# Calculated minimum optical phonon frequency, longitudinal speed of sound and elastic constant C11 of crystals of space group P3m1

We start with a table of 12 crystals of space group P3m1. Its columns show the minimum optical phonon frequency, longitudinal speed of sound and elastic constant C11, each calculated with UPET 0.3.1 at the PET-OMat-S level.

\begin{tabular}{lrrr}
\hline
crystal & min. optical phonon at Γ (cm⁻¹) & longitudinal speed of sound (km/s) & C11 (GPa) \\
\hline
TiMoC & 192 & 6.934 & 393 \\
Mg4SiGeO8 & 131 & 7.264 & 152 \\
Ti2NbCN2 & 121 & 8.683 & 461 \\
HfTiNbN3 & 112 & 6.842 & 414 \\
MnCrBiP & 90 & 3.623 & 98 \\
Hf2CrCN2 & 87 & 6.020 & 462 \\
NiPtRu2 & 72 & 5.226 & 413 \\
Sr2SbCl & 64 & 3.088 & 38 \\
CoNiPCl & 54 & 4.172 & 68 \\
Zn3TeS2 & 43 & 4.443 & 97 \\
Zn4TeS3 & 41 & 4.622 & 95 \\
Zn4Hg2SeS5 & 17 & 4.019 & 86 \\
\hline
\end{tabular}

In most cases, a crystal whose longitudinal speed of sound is higher also has a higher elastic constant C11. Compared with Hf2CrCN2, Mg4SiGeO8 has the higher longitudinal speed of sound (7.264 km/s against 6.020 km/s), yet its elastic constant C11 of 152 GPa is lower than the 462 GPa of Hf2CrCN2. If we pick out the 3 crystals that contain titanium, their average longitudinal speed of sound is 7.486 km/s. For the others, it is 4.720 km/s. The highest longitudinal speed of sound in this table is that of Ti2NbCN2, 8.683 km/s, while the lowest is that of Sr2SbCl, 3.088 km/s.

These results do not show whether each crystal can be made in practice, and some of them are known only on paper.